# Maximum zone-centre phonon frequency without LO shift, Young's modulus, Poisson's ratio and bulk modulus for a set of crystals of space group C222

Using UPET with PET-OMat-S, we calculated the maximum zone-centre phonon frequency without LO shift, Young's modulus, Poisson's ratio and bulk modulus of 12 crystals of space group C222. Here are the numbers.

| crystal | max. phonon at Γ, no LO shift (cm⁻¹) | Young's modulus (GPa) | Poisson's ratio | bulk modulus (GPa) |
|---|---|---|---|---|
| AgAuSn8 | 132 | 23 | 0.42 | 49.2 |
| Ga8AuSb | 173 | 26 | 0.41 | 51.5 |
| NiAgSn8 | 167 | 34 | 0.37 | 44.6 |
| MgZnCd3Te4Se | 246 | 39 | 0.33 | 37.6 |
| CuPdSn8 | 155 | 42 | 0.35 | 46.6 |
| NiAuSn8 | 166 | 42 | 0.36 | 49.4 |
| NiCuSn8 | 174 | 46 | 0.32 | 43.3 |
| PdPtSn8 | 152 | 55 | 0.32 | 50.0 |
| TaV2Ge6 | 268 | 220 | 0.24 | 141.0 |
| Hf3NbSi8 | 373 | 243 | 0.22 | 142.9 |
| TaVSi4 | 435 | 312 | 0.21 | 178.1 |
| NbW2Si6 | 417 | 329 | 0.23 | 201.3 |

There is a tendency for a higher Young's modulus to come with a lower Poisson's ratio, with some exceptions. One exception is NiAuSn8 compared with MgZnCd3Te4Se: NiAuSn8 has the higher Young's modulus of the two (42 GPa against 39 GPa), yet its Poisson's ratio is higher (0.36 against 0.33). Among the 3 crystals that contain silicon, the mean Young's modulus comes to 295 GPa. The other crystals reach a mean of 59 GPa.